## Calculated work function and density of states near the Fermi level for films with (100) faces

SIESTA 5.4.2 calculations with AM05 gave the work function and density of states near the Fermi level of the 9 films with (100) faces set out in the table. The crystal structures had been relaxed beforehand with PBE.

| crystal | crystal structure | film | work function (eV) | DOS within 0.2 eV of the Fermi level (states/eV per atom) |
|---|---|---|---|---|
| CrTeC(100) | Pmn2_1 | 5.1 Å | 4.280 | 0.39 |
| NiPdSiGe(100) | Pmn2_1 | 5.1 Å | 4.369 | 0.41 |
| Y2AlGe2Sn(100) | C2/m | 20.8 Å | 2.520 | 0.43 |
| Ni2SiGe(100) | Pmn2_1 | 6.8 Å | 4.380 | 0.45 |
| GaIn5Pt3(100) | I-4m2 | 9.1 Å | 4.089 | 0.45 |
| TiAl4(100) | – | 11 Å, Al at the surface | 4.205 | 0.55 |
| ZrNiP2(100) | P4/nmm | 7.2 Å | 4.284 | 0.65 |
| Ta2Nb4C3(100) | C2/m | 8.1 Å | 3.115 | 0.90 |
| Co2SeC(100) | Pmn2_1 | 5.6 Å | 4.883 | 1.03 |

Work function runs from 2.520 eV for Y2AlGe2Sn(100) up to 4.883 eV for Co2SeC(100). Density of states near the Fermi level and work function do not appear to be connected in any clear way across these crystals.